**Comparing change in volume per atom and distance to the site's neighbours among point defects in crystals that contain zirconium**

For 10 point defects in crystals that contain zirconium, the change in volume per atom and distance to the site's neighbours were computed with MACE-MPA-0. The program used was MACE 0.3.16. The table summarises the results.

| crystal | crystal structure | defect | change in volume (%) | mean distance to neighbours (Å) |
|---|---|---|---|---|
| ZrBN2Cl | I-4m2 | S-doped, cell of 25 atoms | 7.39 | 1.72 |
| Zr2InN | P6_3/mmc | Hf-doped, cell of 32 atoms | -0.23 | 2.22 |
| ZrHfTiN3 | P3m1 | Mn-doped, cell of 24 atoms | 0.69 | 2.23 |
| ZrTiNi2O6 | R3 | Sb-doped, cell of 40 atoms | 3.18 | 2.28 |
| ZrWC2 | R-3m | Nb-doped, cell of 28 atoms | -0.65 | 2.28 |
| ZrO2 | C2/m | 25% Y | 5.86 | 2.30 |
| Zr2Hf2N3 | R3m | O-doped, cell of 28 atoms | 0.07 | 2.32 |
| Zr8CN7 | C2/m | 14.3% B | 2.02 | 2.35 |
| ZrHf3Nb2N6 | P3m1 | O-doped, cell of 36 atoms | 0.63 | 2.37 |
| Zr10Al3Sb3 | P-62m | Zn-doped, cell of 32 atoms | -0.04 | 3.05 |

Knowing the distance to the site's neighbours of a crystal in this table does not allow a reliable guess at its change in volume per atom. For Nb-doped ZrWC2 the distance to the site's neighbours is 2.28 Å and for ZrO2 with 25% Y it is 2.30 Å, almost the same value. The change in volume per atom, on the other hand, is -0.65 % for Nb-doped ZrWC2 and 5.86 % for ZrO2 with 25% Y.